# Calculated Poisson's ratio, transverse speed of sound and longitudinal speed of sound of crystals of space group R3m that contain sulfur

This table gives calculated Poisson's ratio, transverse speed of sound and longitudinal speed of sound for 11 crystals of space group R3m that contain sulfur. The calculations used PBE and were run in GPAW.

<table>
<tr><th>crystal</th><th>Poisson's ratio</th><th>transverse speed of sound (km/s)</th><th>longitudinal speed of sound (km/s)</th></tr>
<tr><td>Ge4Te3S</td><td>0.25</td><td>1.97</td><td>3.418</td></tr>
<tr><td>ZnHgS2</td><td>0.34</td><td>1.92</td><td>3.855</td></tr>
<tr><td>Zn2TeS</td><td>0.28</td><td>2.31</td><td>4.215</td></tr>
<tr><td>NaScTeS</td><td>0.24</td><td>2.58</td><td>4.427</td></tr>
<tr><td>Cu3AgSO</td><td>0.42</td><td>1.24</td><td>3.386</td></tr>
<tr><td>Cd2TeS</td><td>0.34</td><td>1.70</td><td>3.424</td></tr>
<tr><td>GeSnS2</td><td>0.26</td><td>2.14</td><td>3.728</td></tr>
<tr><td>ZnHgSeS</td><td>0.33</td><td>1.76</td><td>3.519</td></tr>
<tr><td>ZnHgTeS</td><td>0.32</td><td>1.74</td><td>3.388</td></tr>
<tr><td>GeS</td><td>0.21</td><td>2.58</td><td>4.252</td></tr>
<tr><td>MgCdS2</td><td>0.34</td><td>2.34</td><td>4.814</td></tr>
</table>

A higher transverse speed of sound tends to go with a higher longitudinal speed of sound, although the relation is not strict. Compared with ZnHgSeS, Ge4Te3S has a higher transverse speed of sound (1.97 km/s versus 1.76 km/s) but a lower longitudinal speed of sound (3.418 km/s versus 3.519 km/s), contrary to the general pattern.